# Point defects in crystals that contain nitrogen and their change in volume per atom and distance to the site's neighbours

Below you'll find the change in volume per atom and distance to the site's neighbours of 9 point defects in crystals that contain nitrogen. Everything was calculated in tblite 0.8.0 at the GFN1-xTB level.

```
crystal,crystal structure,defect,change in volume (%),mean distance to neighbours (Å)
HfTi5N6,P2/m,10% Pb,4.550,2.40
TiN,rock salt,"Re-doped, cell of 32 atoms",-1.293,2.23
Ti3CN2,P-3m1,"Se-doped, cell of 24 atoms",7.234,2.38
ScGa5N6,R3,"P-doped, cell of 24 atoms",5.623,2.29
V2CN,P4/mmm,25% B,0.453,2.08
B2PN,R3m,"C-doped, cell of 28 atoms",-5.255,1.62
Ti2N,I4_1/amd,"O-doped, cell of 30 atoms",0.313,2.14
B4AsN3,P3m1,8.33% C,-0.348,1.63
HfTi4N5,R-3m,20% C,1.778,2.11
```

There's a general trend here: the larger the change in volume per atom, the larger the distance to the site's neighbours, more or less. It doesn't hold for V2CN with 25% B compared with Re-doped TiN. Its change in volume per atom is larger (0.453 % against -1.293 %), yet its distance to the site's neighbours, at 2.08 Å, is smaller than that of Re-doped TiN, at 2.23 Å. The range of change in volume per atom runs from -5.255 % for C-doped B2PN up to 7.234 % for Se-doped Ti3CN2.